Computed effective electron mass, effective hole mass and minimum direct gap for a set of crystals of space group R32

We calculated the effective electron mass, effective hole mass and minimum direct gap of 10 crystals of space group R32 at the PBE level with CP2K. The values are listed in the table below. Unlike the other columns, the mean atomic mass is obtained from the formula alone and not from the calculations.

<table>
<tr><th>crystal</th><th>electron mass (mₑ)</th><th>hole mass (mₑ)</th><th>mean atomic mass (u)</th><th>minimum direct gap (eV)</th></tr>
<tr><td>Mg2SiCO6</td><td>0.7</td><td>3.582</td><td>18</td><td>4.5</td></tr>
<tr><td>LaIn3B4O12</td><td>0.5</td><td>2.598</td><td>36</td><td>3.5</td></tr>
<tr><td>LuYAl2O6</td><td>0.6</td><td>0.899</td><td>41</td><td>5.3</td></tr>
<tr><td>BaHfAl2O6</td><td>0.5</td><td>1.105</td><td>47</td><td>3.3</td></tr>
<tr><td>LaGa3B4O12</td><td>0.6</td><td>3.269</td><td>29</td><td>4.4</td></tr>
<tr><td>MgZrAl2O6</td><td>0.6</td><td>0.860</td><td>27</td><td>3.8</td></tr>
<tr><td>YAl2InO6</td><td>0.3</td><td>0.741</td><td>35</td><td>2.2</td></tr>
<tr><td>LaLu2YO6</td><td>0.5</td><td>0.891</td><td>67</td><td>3.5</td></tr>
<tr><td>MgHfAl2O6</td><td>0.5</td><td>0.805</td><td>35</td><td>3.8</td></tr>
<tr><td>LaSc2BiO6</td><td>0.5</td><td>3.022</td><td>53</td><td>1.7</td></tr>
</table>

Crystals with a larger effective electron mass generally also have a larger minimum direct gap, although the trend is not without exceptions. Mg2SiCO6 and LuYAl2O6 depart from this trend: Mg2SiCO6 has the larger effective electron mass (0.7 mₑ against 0.6 mₑ), yet its minimum direct gap is smaller (4.5 eV against 5.3 eV). The minimum direct gap ranges from 1.7 eV for LaSc2BiO6 to 5.3 eV for LuYAl2O6.